Here are calculated values for 9 films that contain oxygen, covering work function and density of states near the Fermi level, obtained with revPBE using SIESTA. Before these calculations, all structures had been relaxed with PBE.

| crystal | crystal structure | film | work function (eV) | DOS within 0.2 eV of the Fermi level (states/eV per atom) |
|---|---|---|---|---|
| Ba2CaOsO6(110) | Fm-3m | 11.9 Å | 3.11 | 0.3 |
| TiNbO4(100) | I-4m2 | 3.9 Å | 3.61 | 0.4 |
| BaAu2PbO4(010) | C2/m | 5.7 Å | 4.19 | 0.6 |
| VO2(001) | C2/m | 18.5 Å | 4.49 | 0.4 |
| CoPtSeO(11-20) | R3m | 9.4 Å | 4.60 | 0.7 |
| HfVO4(010) | Cmmm | 6.7 Å | 4.99 | 0.3 |
| IrMoO5(010) | Amm2 | 3.9 Å | 5.50 | 0.2 |
| WO2(100) | rutile | 10.0 Å | 5.64 | 0.3 |
| TiRuO4(010) | Cmmm | 6.7 Å | 5.65 | 0.5 |

TiRuO4(010) has the largest work function in the table at 5.65 eV, while Ba2CaOsO6(110) has the smallest at 3.11 eV. There is no obvious connection between the density of states near the Fermi level and the work function across these crystals.